### Summary of lattice parameter a and band gap for crystals of space group I-42m

The following table gives the lattice parameter a and band gap of 9 crystals of space group I-42m, as calculated in VASP 6.6.1 with PBE0.

| crystal | a (Å) | band gap (eV) |
|---|---|---|
| Mg2AlCuS4 | 5.50 | 4.186 |
| LiMg2AlSe4 | 5.92 | 4.511 |
| Ga4GeSb2Se | 5.95 | 1.200 |
| Cu2HgGeTe4 | 6.18 | 1.015 |
| AlCd2CuTe4 | 6.29 | 2.405 |
| AlCd2AuTe4 | 6.40 | 1.868 |
| KMg2GaS4 | 6.43 | 4.502 |
| AlCd2AgTe4 | 6.47 | 2.363 |
| LiAlCd2Te4 | 6.47 | 2.997 |

No consistent pattern links the lattice parameter a to the band gap here. Although LiMg2AlSe4 and Ga4GeSb2Se share almost the same lattice parameter a (5.92 Å against 5.95 Å), the band gap of LiMg2AlSe4 is 4.511 eV and that of Ga4GeSb2Se is 1.200 eV.